We calculated the band gaps of 10 crystals that contain oxygen with PBE+D3(BJ). The calculations used VASP 6.6.1. The table gives the results. All geometries had been optimized with PBEsol before this work. Mean atomic masses are taken from the formula alone.

| crystal | mean atomic mass (u) | band gap (eV) |
|---|---|---|
| BeO (P4_2/mnm) | 12.51 | 7.261 |
| CO2 (P3_121) | 14.67 | 6.200 |
| Al2O3 (R-3c) | 20.39 | 5.996 |
| Li3AlGa2S3O3 (P1) | 27.62 | 2.465 |
| Bi2O3 (R-3c) | 93.19 | 2.064 |
| Li12Au4SO11 (Amm2) | 38.54 | 1.539 |
| Bi2SO2 (I4/mmm) | 96.40 | 0.843 |
| Ba8Bi4H2O (I4/mmm) | 130.17 | 0.452 |
| Mg2GeSnO6 (Cm) | 33.59 | 0.355 |
| NaAgO (P-43m) | 48.95 | 0.000 |

The band gap ranges from 0.000 eV for NaAgO to 7.261 eV for BeO. A trend links the two properties. When the band gap is larger, the mean atomic mass is usually lower. Bi2O3 and Mg2GeSnO6 go against this trend. The band gap of Bi2O3 is larger (2.064 eV against 0.355 eV). Yet its mean atomic mass is higher: 93.19 u against 33.59 u. Another exception involves Bi2SO2 and NaAgO. Bi2SO2 has the larger band gap, with 0.843 eV compared with 0.000 eV for NaAgO. Even so, its mean atomic mass of 96.40 u is higher than the 48.95 u of NaAgO.